Table of mean nearest-neighbour distance, bulk modulus and transverse speed of sound: crystals that contain indium

The table below lists the mean nearest-neighbour distance, bulk modulus and transverse speed of sound of 8 crystals that contain indium, which I calculated with PET-OMat-S in UPET 0.3.1.

| crystal | mean nearest-neighbour distance (Å) | bulk modulus (GPa) | transverse speed of sound (km/s) |
|---|---|---|---|
| YSc2In3N6 (Cm) | 2.30 | 161.1 | 3.801 |
| YIn2N3 (C2/c) | 2.34 | 160.4 | 3.479 |
| AlGa3InP5 (R3m) | 2.40 | 72.6 | 3.372 |
| InBP2 (P-4m2) | 2.18 | 92.8 | 3.312 |
| Al3In5Sb6As2 (Pm) | 2.68 | 43.1 | 2.146 |
| Ga2In2Sb3As (Pmm2) | 2.69 | 41.7 | 2.059 |
| ZnIn2Te2Se2 (Fmm2) | 2.60 | 27.0 | 1.710 |
| InTe (NiAs type) | 3.16 | 40.5 | 1.627 |

As a rule in this table, a larger mean nearest-neighbour distance goes together with a lower transverse speed of sound. YIn2N3 and InBP2 go against this. YIn2N3 has the larger mean nearest-neighbour distance of the two, 2.34 Å compared with 2.18 Å, but its transverse speed of sound, 3.479 km/s, is higher than the 3.312 km/s of InBP2. Of all entries, InTe comes out with the largest mean nearest-neighbour distance (3.16 Å). The smallest mean nearest-neighbour distance is that of InBP2, at 2.18 Å.